# Electron affinity, mean nearest-neighbour distance and minimum direct gap of single layers

Table 1 gives calculated values of electron affinity, mean nearest-neighbour distance and minimum direct gap for 11 single layers. The calculations used PW91 and were run in GPAW 26.7.0.

```
crystal   electron affinity (eV)  mean nearest-neighbour distance (Å)  minimum direct gap (eV)
AlN                          2.5                               1.8081                      3.6
BiCl3                        4.5                               2.7511                      3.3
W3MoTe8                      3.8                               2.7344                      1.1
Mg2SnBr6                     3.5                               2.7338                      3.2
YCl3                         3.3                               2.6511                      5.1
GaSBr                        5.0                               2.4770                      1.6
Mg2PbBr6                     3.5                               2.7386                      3.7
MgBr2                        2.7                               2.6977                      4.8
ZnCdCl4                      3.9                               2.5219                      4.0
BiSBr                        5.1                               2.8538                      1.9
W3MoO8                       5.3                               2.0411                      1.8
```

No systematic trend links the electron affinity to the mean nearest-neighbour distance in this set. The mean nearest-neighbour distance ranges from 1.8081 Å for AlN to 2.8538 Å for BiSBr.